Calculations with PBE in Quantum ESPRESSO gave the band gaps shown here. The set covers 8 crystals of four elements. The input structures had been relaxed with PBEsol first. Mean atomic mass is a property of the formula, not an output of the calculations.

| crystal | structure | mean atomic mass (u) | band gap (eV) |
|---|---|---|---|
| MgCd5TeSe5 | Cm | 92.40 | 0.7 |
| Ba2SnPbO6 | P4/mmm | 69.66 | 0.0 |
| La2AlBiO6 | P4/mmm | 60.98 | 0.0 |
| ZrHfTiN3 | P-3m1 | 59.93 | 0.0 |
| GaBSbP | Pmm2 | 58.32 | 0.0 |
| Ba2TaAlO6 | P4/mmm | 57.86 | 1.0 |
| Zn3GaInO6 | R3m | 43.33 | 1.1 |
| YScAl2O6 | P2_1/c | 28.38 | 3.4 |

Among the 3 crystals that contain aluminium, the mean band gap is 1.5 eV. Among the others it is 0.4 eV. In most cases, where the band gap is larger, the mean atomic mass is lower. The trend fails for MgCd5TeSe5 against ZrHfTiN3. Band gap: 0.7 eV and 0.0 eV. Mean atomic mass: 92.40 u and 59.93 u. The mean atomic mass of MgCd5TeSe5 is higher despite the larger band gap.